### Calculated surface energy and mean nearest-neighbour distance for films with (11-20) faces

For 16 films with (11-20) faces, the surface energy and mean nearest-neighbour distance were obtained from PET-OMAD-S calculations carried out in UPET 0.3.1, and the results are compiled below.

```
crystal           crystal structure    film  surface energy (J/m²)  mean nearest-neighbour distance (Å)
LuCuIN(11-20)                  P3m1   5.6 Å                  0.771                                 2.09
Li3GaIn(11-20)                  R3m   9.0 Å                  0.685                                 2.72
Al3GaP2N2(11-20)               P3m1   5.2 Å                  0.839                                 2.03
AlCu(11-20)                    R-3m   5.5 Å                  1.393                                 2.49
AlBP2(11-20)                   P3m1   3.5 Å                  0.671                                 1.97
Ba2N(11-20)                    R-3m  10.1 Å                  0.246                                 2.53
Ti(11-20)                       hcp  10.3 Å                  2.005                                 2.77
Re(11-20)                       hcp   6.9 Å                  3.507                                 2.58
Zn4CdTe5(11-20)                 R3m   6.5 Å                  0.309                                 2.61
GaInSb2(11-20)                 P3m1   9.1 Å                  0.393                                 2.68
MoP(11-20)                  WC type  14.6 Å                  2.531                                 2.41
HfB2(11-20)                  P6/mmm   9.4 Å                  3.429                                 2.00
TiTaSi2(11-20)                P-6m2   7.3 Å                  1.963                                 2.58
CuCl(11-20)                wurtzite   5.6 Å                 -0.021                                 2.21
TaP(11-20)                  WC type  11.5 Å                  2.594                                 2.49
VNiF(11-20)                     R3m   6.6 Å                  1.477                                 2.09
```

The largest mean nearest-neighbour distance is found for Ti(11-20) (2.77 Å), the smallest for AlBP2(11-20) (1.97 Å). Within this table, the mean nearest-neighbour distance shows no systematic dependence on the surface energy.